**Volume per atom, Young's modulus and maximum zone-centre phonon frequency without LO shift of crystals of space group C2**

For each of 12 crystals of space group C2 the table gives volume per atom, Young's modulus and maximum zone-centre phonon frequency without LO shift from PET-OMat-S calculations run in UPET.

| crystal | volume per atom (Å³) | Young's modulus (GPa) | max. phonon at Γ, no LO shift (cm⁻¹) |
|---|---|---|---|
| Ta2W2MoN5 | 10.57 | 444.00 | 567 |
| Mg3Zn3Ga4N8 | 12.22 | 110.32 | 633 |
| V2MnAuO7 | 13.67 | 86.06 | 830 |
| Na2HfWO6 | 14.16 | 75.47 | 749 |
| Li2Pd7Pt7 | 15.00 | 158.20 | 340 |
| ZrTi2TaSi6Ge2 | 15.42 | 235.05 | 379 |
| ZrTiSi3Ge | 16.00 | 210.82 | 377 |
| HfSiGe2O8 | 17.93 | 34.30 | 1025 |
| Al2Ga2P3Cl3 | 20.76 | 69.32 | 422 |
| LuSbAs | 24.08 | 85.68 | 210 |
| Ga2In4SbAs5 | 28.71 | 67.76 | 223 |
| ZnHg2Te3 | 31.77 | 25.08 | 182 |

Sorting by maximum zone-centre phonon frequency without LO shift roughly reverses the order by volume per atom, with smaller volumes per atom mostly among crystals of higher maximum zone-centre phonon frequency without LO shift. An exception: HfSiGe2O8 has a higher maximum zone-centre phonon frequency without LO shift than Ta2W2MoN5 (1025 cm⁻¹ against 567 cm⁻¹), yet its volume per atom is larger (17.93 Å³ against 10.57 Å³). If the table is split, the 3 crystals that contain oxygen come to a mean maximum zone-centre phonon frequency without LO shift of 868 cm⁻¹, the rest to 370 cm⁻¹. HfSiGe2O8 has the highest maximum zone-centre phonon frequency without LO shift in the table (1025 cm⁻¹), and ZnHg2Te3 has the lowest maximum zone-centre phonon frequency without LO shift (182 cm⁻¹).